### Table: Fermi velocity and density of states near the Fermi level of crystals of three elements

The table lists Fermi velocity and density of states near the Fermi level for 11 crystals of three elements, calculated with revPBE in VASP 6.6.1. These calculations use structures previously relaxed with PBE. The atomic mass column is taken from the formula and was not calculated.

```
crystal  structure  mean Fermi velocity (×10⁵ m/s)  DOS within 0.2 eV of the Fermi level (states/eV per atom)  mean atomic mass (u)
Fe2CoCu       Pmmm                           2.997                                                        0.9                  58.5
MnCoPd2       Pmmm                           3.046                                                        0.8                  81.7
Ba2InBi       Amm2                           3.096                                                        0.6                 149.6
Ca2CdPd       Amm2                           4.875                                                        0.6                  74.7
NbMoN2       P-6m2                           3.826                                                        0.5                  54.2
TaNbC2       P-6m2                           6.202                                                        0.4                  74.5
Ti2CN         R-3m                           5.847                                                        0.3                  30.4
Zr2CN         R-3m                           8.047                                                        0.3                  52.1
Al2NiCu     P4/mmm                           8.806                                                        0.2                  44.1
Hf2CN         R-3m                           8.900                                                        0.2                  95.7
Al2PN         R-3m                           8.005                                                        0.2                  24.7
```

The 5 crystals that contain nitrogen have a mean density of states near the Fermi level of 0.3 states/eV per atom. The others average 0.6 states/eV per atom. In most cases a higher density of states near the Fermi level comes with a lower Fermi velocity. Not every pair follows this. For Ca2CdPd the density of states near the Fermi level is 0.6 states/eV per atom, for NbMoN2 it is 0.5 states/eV per atom, yet the Fermi velocity of Ca2CdPd, at 4.875 ×10⁵ m/s, is higher than the 3.826 ×10⁵ m/s of NbMoN2.